Calculated band gaps for crystals with the rock-salt structure

For 8 crystals with the rock-salt structure, the table gives the band gaps as calculated with PBEsol in Elk 10.4.9. The structures come from an earlier relaxation with r2SCAN. We obtain the mean atomic mass from the formula alone, not from the calculations.

```
crystal	band gap (eV)	mean atomic mass (u)
NaF	6.386	21
NaCl	5.022	29
NaBr	4.047	51
GeS	0.000	52
SrSe	2.130	83
HfC	0.000	95
InSb	0.000	118
SnSb	0.000	120
```

The mean atomic mass and the band gap mostly move in opposite directions in this table. The tendency fails for SrSe against GeS: the mean atomic mass of SrSe is higher (83 u versus 52 u), and still its band gap is larger (2.130 eV versus 0.000 eV). Splitting the table, we find a mean band gap of 5.152 eV among the 3 crystals that contain sodium and 0.426 eV among the remaining ones. A similar mean atomic mass does not guarantee a similar band gap: NaBr and GeS give 51 u and 52 u, but 4.047 eV and 0.000 eV.